This table brings together 6 crystals of space group R3m that contain carbon and reports their refractive index and lattice parameter a, which we compute with PBEsol in the unnamed plane-wave code.

```
crystal  long-wavelength refractive index  a (Å)
TiSiC2                                3.6   3.17
CuCSN                                 2.2   3.76
LiCSN                                 1.6   4.17
AuCSN                                 2.3   4.05
GeC                                   2.8   3.22
AgCSN                                 2.0   4.17
```

The refractive index ranges from 1.6 for LiCSN to 3.6 for TiSiC2. On the whole, the refractive index falls as the lattice parameter a rises: where the lattice parameter a is larger, the refractive index is mostly lower. Compare AuCSN with CuCSN: the lattice parameter a of AuCSN, 4.05 Å, exceeds that of CuCSN, 3.76 Å, yet the refractive index of AuCSN, 2.3, is higher than the 2.2 of CuCSN. The refractive index shows no steady trend as one element descends its group: CuCSN 2.2, AgCSN 2.0, AuCSN 2.3.